### Table of formation energy and band gap for crystals that contain sodium

For 8 crystals that contain sodium, the formation energy and band gap were calculated with PBEsol, using VASP, and are collected in the table. The band gaps from PBEsol are usually smaller than the measured values.

<table>
<tr><th>crystal</th><th>formation energy (eV/atom)</th><th>band gap (eV)</th></tr>
<tr><td>NaLuAl4 (Pm)</td><td>0.028</td><td>0.00</td></tr>
<tr><td>NaS (zinc blende)</td><td>-0.015</td><td>0.00</td></tr>
<tr><td>NaIrSi3 (I4mm)</td><td>-0.285</td><td>0.00</td></tr>
<tr><td>Na6ZnGa2 (R-3m)</td><td>0.010</td><td>0.00</td></tr>
<tr><td>Na2IrO3 (C2/m)</td><td>-1.254</td><td>0.00</td></tr>
<tr><td>Na3AgSb4Se7S (Cm)</td><td>-0.513</td><td>0.20</td></tr>
<tr><td>RbK3Na4Se4 (P-43m)</td><td>-1.000</td><td>1.96</td></tr>
<tr><td>Na3Ca2Cl7 (I4/mmm)</td><td>-1.997</td><td>3.61</td></tr>
</table>

- In general, the formation energy is lower where the band gap is larger.
- Not all crystals follow this pattern. For Na3AgSb4Se7S, the band gap is 0.20 eV and thus larger than the 0.00 eV of Na2IrO3, while the formation energy of Na3AgSb4Se7S (-0.513 eV/atom) is higher than that of Na2IrO3 (-1.254 eV/atom).
- Of the listed crystals, NaLuAl4 has the highest formation energy, at 0.028 eV/atom, and Na3Ca2Cl7 the lowest, at -1.997 eV/atom.